### Density of states near the Fermi level and mean nearest-neighbour distance for a set of crystals of space group Amm2

This table lists the density of states near the Fermi level and mean nearest-neighbour distance of 16 crystals of space group Amm2. All values were calculated with PBEsol in GPAW 26.7.0.

| crystal | DOS within 0.2 eV of the Fermi level (states/eV per atom) | mean nearest-neighbour distance (Å) |
|---|---|---|
| Ge7C | 0.140 | 2.241 |
| Ge7Sn | 0.049 | 2.484 |
| KInCu2O4 | 0.363 | 1.977 |
| Ni3PdSi4 | 0.275 | 2.347 |
| Ni2Pd4Ge3 | 0.332 | 2.466 |
| LiNi3Cu3Sn | 0.493 | 2.507 |
| BeCdTeSe | 0.174 | 2.509 |
| CuPS2 | 0.321 | 2.349 |
| SrTiSi2Sn2 | 0.698 | 2.795 |
| CaTaNb2O6 | 0.306 | 2.016 |
| La2Cd3Pt3 | 0.599 | 2.871 |
| Ti3Ga2Ni3B | 0.745 | 2.317 |
| CdHgTeSe | 0.230 | 2.741 |
| GeSn | 0.383 | 2.722 |
| NiCu2Ag3Sn2 | 0.413 | 2.698 |
| Mn3W3B4 | 0.557 | 2.090 |

Ti3Ga2Ni3B has the highest density of states near the Fermi level in the table, at 0.745 states/eV per atom. The lowest density of states near the Fermi level belongs to Ge7Sn, at 0.049 states/eV per atom. In this table the mean nearest-neighbour distance and the density of states near the Fermi level show no clear relation. LiNi3Cu3Sn (2.507 Å) and BeCdTeSe (2.509 Å) are close in mean nearest-neighbour distance, but their densities of states near the Fermi level differ clearly, at 0.493 states/eV per atom and 0.174 states/eV per atom. The 4 crystals that contain germanium have a mean density of states near the Fermi level of 0.226 states/eV per atom. The others have a mean of 0.431 states/eV per atom.